### Results for crystals of space group R-3m that contain sulfur: formation energies

For 10 crystals of space group R-3m that contain sulfur, the formation energies were calculated with PBEsol using GPAW, and the results are collected in the table below. Unlike the other columns, the mean atomic mass was not calculated. It is fixed by the formula of each crystal.

| crystal | mean atomic mass (u) | formation energy (eV/atom) |
|---|---|---|
| BaSnS2 | 80.04 | −1.24 |
| Co3Sn2S2 | 68.33 | −0.45 |
| Rb2CdSeSO6 | 44.58 | −1.44 |
| CsPt2S3 | 103.21 | −0.74 |
| Sn2SeS | 87.11 | −0.45 |
| RbPt2S3 | 95.30 | −0.72 |
| NaSnS2 | 51.45 | −0.75 |
| Ga2TeS | 74.78 | −0.31 |
| KPt2S3 | 87.57 | −0.71 |
| MoSn3S8 | 59.05 | −0.43 |

The highest formation energy here is that of Ga2TeS, −0.31 eV/atom, and the lowest is found for Rb2CdSeSO6, −1.44 eV/atom. In this table there is no clear relation between the formation energy and the mean atomic mass.